The elastic constant C12, elastic constant C13 and minimum optical phonon frequency in this table rest on calculations with MACE-MPA-0 in MACE 0.3.16 and cover 17 crystals of space group P6_3/mcm. The calculations do not produce the mean atomic mass. The formula alone determines it.

| crystal | C12 (GPa) | C13 (GPa) | mean atomic mass (u) | min. optical phonon at Γ (cm⁻¹) |
|---|---|---|---|---|
| Li2CS3 | 39.39 | 15.49 | 20.35 | 52.96 |
| Nb5C6 | 185.13 | 185.60 | 48.78 | 106.48 |
| Ti3V2Ge3 | 154.75 | 63.36 | 57.92 | 96.87 |
| Nb5P6 | 62.46 | 84.64 | 59.12 | 40.99 |
| Zr3Mo2Si3 | 135.09 | 76.44 | 68.73 | 85.54 |
| Sc5NiSb3 | 60.32 | 33.81 | 72.08 | -38.38 |
| Sc5CoSb3 | 60.49 | 35.51 | 72.11 | 28.20 |
| Ti3W2Si3 | 136.58 | 74.01 | 74.44 | 83.39 |
| Ba6GaN5 | 44.51 | 22.54 | 80.31 | 25.84 |
| Sc5PtSb3 | 61.20 | 41.04 | 87.24 | 40.88 |
| Ba3P | 3.50 | 2.38 | 110.74 | 32.66 |
| Hf3Ta2Al3 | 122.67 | 83.17 | 122.29 | 25.62 |
| Hf3W2Si3 | 148.03 | 72.33 | 123.43 | 53.15 |
| Zr5Bi3P | 72.61 | 61.78 | 123.78 | 65.26 |
| Zr5Bi3As | 74.43 | 68.85 | 128.66 | 60.93 |
| Zr5Bi3Sb | 73.40 | 60.12 | 133.87 | 50.79 |
| Ta3SnTe6 | 18.11 | 20.67 | 142.72 | 17.58 |

Crystals with a higher elastic constant C12 tend to have a higher elastic constant C13 as well, though not in every case. Ti3V2Ge3 runs against this trend. Its elastic constant C12 is higher than that of Nb5P6 (154.75 GPa against 62.46 GPa), yet its elastic constant C13 is lower (63.36 GPa against 84.64 GPa). No crystal here exceeds Nb5C6 in elastic constant C13 (185.60 GPa), and none falls below Ba3P (2.38 GPa). Read each negative frequency in the table as an imaginary one. It signals that the structure is unstable in its present form.